**Table of formation energy and density for crystals that contain bismuth**

For 12 crystals that contain bismuth, the table gives the formation energy and density as we calculate them with PBEsol, using VASP. We take the mean atomic mass from the formula, not from the calculations.

| crystal | formation energy (eV/atom) | mean atomic mass (u) | density (g/cm³) |
|---|---|---|---|
| SrHfBi6 (P4/mmm) | −0.1931 | 190.0 | 10.80 |
| FeNiBi2O6 (R3) | −1.1812 | 62.8 | 9.23 |
| TaBi2PO8 (P2/c) | −2.0801 | 63.2 | 7.33 |
| BiVO4 (Cmmm) | −1.7256 | 54.0 | 7.07 |
| CsZn4Bi2As (P4/mmm) | −0.0936 | 110.9 | 6.95 |
| BiSbTe2S (Pm) | −0.1833 | 123.6 | 6.72 |
| KBiO3 (R-3c) | −1.1839 | 59.2 | 6.67 |
| Ga2BiAs (P-4m2) | −0.0696 | 105.8 | 6.52 |
| BiSbTe2Se2 (C2/m) | −0.1591 | 124.0 | 6.41 |
| LaGaBi2Br3 (P4/mmm) | −0.6770 | 123.8 | 6.27 |
| Sr5CaBi2N2 (I4/mmm) | −0.9745 | 92.4 | 5.69 |
| Rb5Sr2Bi3 (I4/mmm) | −0.5304 | 123.0 | 4.42 |

No clear tendency connects formation energy and density in the table. The density ranges from 4.42 g/cm³ for Rb5Sr2Bi3 to 10.80 g/cm³ for SrHfBi6.